# The minimum direct gaps of crystals that contain lanthanum

None of the numbers below were measured. The minimum direct gaps of these 19 crystals that contain lanthanum were calculated with HSE06@PBE in GPAW. Before these calculations, the structures had been relaxed with PBEsol. Mean atomic masses need no calculations of this kind, since the formula fixes them.

| crystal | minimum direct gap (eV) | mean atomic mass (u) |
|---|---|---|
| LaLuAl2O6 (I-42m) | 5.6 | 46 |
| NaLaTa2O7 (P4/mmm) | 4.3 | 58 |
| LaYO3 (P-3m1) | 5.7 | 55 |
| LaY3O6 (R3) | 6.3 | 50 |
| La2O3 (P6/mmm) | 3.5 | 65 |
| La2MoO6 (P-31m) | 3.5 | 52 |
| LaTaPb2O6 (C2/m) | 3.1 | 83 |
| NaLaZr2O6 (Imm2) | 5.8 | 44 |
| LaLuO3 (Pnma) | 7.5 | 72 |
| LaYO3 (P3m1) | 6.2 | 55 |
| La2LuYO6 (Pm) | 5.6 | 64 |
| LaTaO4 (I-4m2) | 4.8 | 64 |
| La2O3 (P-3m1) | 5.8 | 65 |
| LaYAl2O6 (Fm-3m) | 4.9 | 38 |
| La2O3 (Pbcn) | 5.8 | 65 |
| SrLaGaO4 (I4mm) | 5.5 | 51 |
| LaMg2TaO6 (R-3) | 6.2 | 46 |
| LaTaO4 (P-4m2) | 4.4 | 64 |
| LaAl2BiO6 (P4/nbm) | 4.5 | 50 |

No crystal in the table exceeds the minimum direct gap of LaLuO3, at 7.5 eV, and none falls below that of LaTaPb2O6, at 3.1 eV. Whatever the mean atomic mass, the minimum direct gap seems to go its own way in this table. The mean atomic mass barely differs between La2MoO6 (52 u) and SrLaGaO4 (51 u), but the minimum direct gap clearly does, at 3.5 eV and 5.5 eV. Split the table in two. The 3 crystals that contain lutetium average 6.2 eV in minimum direct gap, the others 5.0 eV.